The table below lists the Young's modulus, elastic constant C44 and transverse speed of sound of 8 crystals of space group Im-3m. All values were calculated with PET-OMat-S in UPET.

```
crystal    Young's modulus (GPa)  C44 (GPa)  transverse speed of sound (km/s)
Al4Co3Rh                     235        129                             3.723
V3Mo5                        195         53                             2.845
Ti4Co3Ni                     106         57                             2.399
Ti4Pd7Ge6                    107         40                             2.154
Hf4Co3Ni                     124         50                             1.908
Zr4Pt7Ge6                     69         26                             1.402
InNi4Ge3                      38         15                             1.241
Cd7Pd3                        18          3                             0.852
```

- Crystals with a higher elastic constant C44 mostly have a higher transverse speed of sound as well, although this is a tendency and not a strict rule.
- Ti4Co3Ni departs from this tendency: its elastic constant C44 is higher than that of V3Mo5 (57 GPa against 53 GPa), yet its transverse speed of sound is lower (2.399 km/s against 2.845 km/s).
- A mean elastic constant C44 of 79 GPa is found for the 3 crystals that contain cobalt, while the other crystals have a mean of 27 GPa.
- Al4Co3Rh has the highest elastic constant C44 in the table (129 GPa), while the lowest elastic constant C44 belongs to Cd7Pd3 (3 GPa).